### Results for crystals that contain germanium: formation energy, volume per atom and density

The following table gives calculated values for 12 crystals that contain germanium: the formation energy, volume per atom and density, obtained with r2SCAN in the unnamed plane-wave code.

```
crystal	structure	formation energy (eV/atom)	volume per atom (Å³)	density (g/cm³)
PdPtSiGe	P2_1/m	-0.5316	15.7	10.665
Si2GeSnC2	P3m1	0.4164	15.5	4.833
SiGe2SnO8	Pm	-2.0194	9.6	6.072
NbMoGe4	P4/mmm	-0.1714	15.6	8.493
VW2Si4Ge2	Cm	-0.1899	13.7	9.096
GaGeSbTe4	I-4m2	-0.0111	29.5	6.226
Zr4SiGe7	Cm	-0.6283	18.1	6.906
Ti3Mo3SiGe2	P-62m	-0.5491	15.4	7.243
Ni3Ru5Si2Ge2	Pm	-0.2734	12.6	9.714
CoNi2PdSi2Ge2	Pm	-0.3316	13.2	7.609
LaCdGe	P6_3mc	-0.6439	25.8	6.953
Ge3Sn	Pmn2_1	0.0524	25.7	5.434
```

No crystal in the table has a formation energy above that of Si2GeSnC2, which is 0.4164 eV/atom, and none has one below that of SiGe2SnO8, which is −2.0194 eV/atom. In this table, the formation energy and the volume per atom show no clear relation to each other.